Table of minimum direct gap and mean nearest-neighbour distance for crystals of two elements

Below you find the minimum direct gap and mean nearest-neighbour distance for 10 crystals of two elements. The numbers are calculated values. We used r2SCAN+rVV10 in the unnamed code. No calculation is behind the mean atomic mass. You can read it off the formula.

| crystal | mean atomic mass (u) | minimum direct gap (eV) | mean nearest-neighbour distance (Å) |
|---|---|---|---|
| RuSb2 (Pnnm) | 115 | 0.6 | 2.6347 |
| Pb3O4 (Pbam) | 98 | 1.9 | 2.2265 |
| RuAs2 (Pnnm) | 84 | 1.0 | 2.4497 |
| FeBr3 (R-3) | 74 | 1.2 | 2.5345 |
| HgP4 (P2_1/c) | 65 | 0.8 | 2.2426 |
| SiSe2 (CdI2 type) | 62 | 1.4 | 2.4638 |
| WO3 (P4/ncc) | 58 | 1.6 | 1.8178 |
| Si4Ge (R3m) | 37 | 1.6 | 2.3591 |
| TiO2 (Pbcn) | 27 | 3.1 | 1.8677 |
| CaF2 (fluorite) | 26 | 8.2 | 2.3457 |

The largest minimum direct gap belongs to CaF2 (8.2 eV). The smallest minimum direct gap belongs to RuSb2 (0.6 eV). The minimum direct gap and the mean atomic mass mostly move in opposite directions here. Where the minimum direct gap is larger, the mean atomic mass is usually lower. Pb3O4 and HgP4 break the pattern. Pb3O4 has the larger minimum direct gap, at 1.9 eV against 0.8 eV. Its mean atomic mass, 98 u, is higher than the 65 u of HgP4.